The electron affinity and band gap of films with (11-20) faces

SIESTA was used with vdW-DF-cx to calculate the electron affinity and band gap of 12 films with (11-20) faces. The table gives the results. The crystal structures were relaxed beforehand with PBE.

| crystal | crystal structure | film | electron affinity (eV) | band gap (eV) |
|---|---|---|---|---|
| InCuO2(11-20) | R-3m | 5.0 Å | 4.35 | 0.311 |
| Ga2InAs3(11-20) | P3m1 | 6.3 Å | 4.52 | 0.478 |
| GaInSb2(11-20) | P3m1 | 4.5 Å | 3.58 | 1.397 |
| CdHgSeS(11-20) | P3m1 | 6.5 Å | 4.20 | 1.659 |
| BaSrO2(11-20) | R-3m | 9.6 Å | 0.36 | 1.726 |
| ZnBe3Te2S2(11-20) | R3m | 9.6 Å | 3.67 | 1.828 |
| Zn2CdHgS4(11-20) | P3m1 | 8.0 Å | 3.96 | 1.887 |
| AlBN2(11-20) | P3m1 | 7.1 Å | 2.92 | 2.110 |
| Sc2Al3N5(11-20) | – | 8 Å, Sc at the surface | 1.19 | 2.297 |
| Al3Ga2N5(11-20) | – | 8 Å, Ga at the surface | 3.58 | 2.358 |
| AlN(11-20) | wurtzite | 6.3 Å | 3.08 | 2.806 |
| CsRbICl(11-20) | R3m | 5.1 Å | 0.86 | 4.260 |

The band gap is largest for CsRbICl(11-20) and smallest for InCuO2(11-20). The values are 4.260 eV and 0.311 eV. Crystals with a larger electron affinity mostly have a smaller band gap. Al3Ga2N5(11-20) is an exception. Its electron affinity is larger than that of BaSrO2(11-20), 3.58 eV against 0.36 eV. Yet its band gap is larger, 2.358 eV against 1.726 eV.